The following table contains calculated degree of spin polarisation near the Fermi level, formation energy, density of states near the Fermi level and volume per atom for 9 crystals of space group I4/mmm. The calculations were done with PBE in VASP.

| crystal | degree of spin polarisation (%) | formation energy (eV/atom) | DOS within 0.2 eV of the Fermi level (states/eV per atom) | volume per atom (Å³) |
|---|---|---|---|---|
| FeCo2Ni2 | 71 | 0.01 | 1.137 | 11.065 |
| FeCo2 | 55 | 0.02 | 0.790 | 11.191 |
| Co2Cu | 67 | 0.11 | 0.943 | 11.287 |
| Y2CoO4 | 73 | −2.57 | 0.302 | 11.905 |
| Mn3Ga | 54 | −0.12 | 0.788 | 12.633 |
| FeCo2Pt2 | 55 | −0.05 | 0.911 | 13.113 |
| MnPt4 | 32 | −0.18 | 1.192 | 15.267 |
| SrCo2P2 | 30 | −0.85 | 0.654 | 16.643 |
| SmZn2Pd2 | 88 | −0.55 | 2.532 | 19.270 |

Looking at the volumes per atom and formation energies together, a larger volume per atom is mostly accompanied by a lower formation energy. For MnPt4 and Y2CoO4, the trend is reversed: MnPt4 has the larger volume per atom of the two (15.267 Å³ and 11.905 Å³), but the formation energy of MnPt4 (−0.18 eV/atom) is higher than that of Y2CoO4 (−2.57 eV/atom). A similar departure occurs for Co2Cu relative to FeCo2Ni2: the volume per atom is larger for Co2Cu (11.287 Å³ versus 11.065 Å³), but the formation energy is higher for Co2Cu (0.11 eV/atom versus 0.01 eV/atom). The formation energy ranges from −2.57 eV/atom for Y2CoO4 to 0.11 eV/atom for Co2Cu.